Defect formation energy and maximum gap near the Fermi level of lead vacancies

Listed below are 18 lead vacancies together with their defect formation energy and maximum gap near the Fermi level, as obtained from calculations with PBEsol in VASP.

\begin{tabular}{lrrrr}
\hline
crystal & crystal structure & defect & defect formation energy (eV) & max. gap near the Fermi level (eV) \\
\hline
Pb5TeS4 & I4/m & Pb vacancy (next to 4 S and 2 Te), cell of 29 atoms & 1.8 & 0.5 \\
SnPbTe2 & P4/nmm & Pb vacancy, cell of 31 atoms & 1.4 & 0.2 \\
CdPbTe2 & R-3m & Pb vacancy, cell of 27 atoms & 1.4 & 0.2 \\
SnPb4Te3Se2 & R3m & Pb vacancy (site 2 of 4), cell of 29 atoms & 1.8 & 0.6 \\
Pb2TeSe & Cm & Pb vacancy (site 6 of 6), cell of 23 atoms & 2.1 & 0.5 \\
Sn3PbO4 & – & Pb vacancy, sheet, cell of 31 atoms & 2.5 & 1.9 \\
MgPb3S4 & R-3m & Pb vacancy (site 1 of 2), cell of 31 atoms & 2.3 & 0.4 \\
SnPb4TeSe4 & R3m & Pb vacancy (site 1 of 4), cell of 29 atoms & 1.7 & 0.3 \\
Ti2SnPb3O9 & Pm & Pb vacancy (site 2 of 3), cell of 29 atoms & 4.0 & 1.4 \\
BaPbO3 & Imma & Pb vacancy, cell of 29 atoms & 8.1 & 0.5 \\
PbTiO3 & P4mm & Pb vacancy, +2\% biaxial strain in the (001) plane, cell of 39 atoms & 4.5 & 1.8 \\
CdPbTeSe & R3m & Pb vacancy, +3\% biaxial strain in the (0001) plane, cell of 27 atoms & 1.7 & 0.6 \\
PbHBrO & Pnma & Pb vacancy, cell of 31 atoms & 4.4 & 2.8 \\
CaPbF4 & R-3m & Pb vacancy, −1\% biaxial strain in the (0001) plane, cell of 23 atoms & 5.0 & 3.3 \\
PbSnS2 & Amm2 & Pb vacancy, cell of 23 atoms & 1.9 & 0.6 \\
TiSnPb2O6 & P4mm & Pb vacancy, cell of 39 atoms & 4.4 & 1.8 \\
ZrTi2Pb3O9 & Pm & Pb vacancy (8-fold site), cell of 29 atoms & 3.7 & 1.3 \\
Sn2Pb3Te4Se & R3m & Pb vacancy (site 2 of 3), cell of 29 atoms & 1.5 & 0.5 \\
\hline
\end{tabular}

A comparison of group means shows that the 8 crystals that contain tellurium average 0.4 eV in maximum gap near the Fermi level, and the others 1.6 eV. Crystals with a higher defect formation energy tend to have a larger maximum gap near the Fermi level as well, although the relation is not strict. The trend does not hold for all pairs. The defect formation energy of the Pb vacancy in BaPbO3 is higher than that of the Pb vacancy in Sn3PbO4 (8.1 eV against 2.5 eV), but its maximum gap near the Fermi level is smaller (0.5 eV against 1.9 eV). The defect energies are given for neutral defects, with atoms exchanged with the pure elements.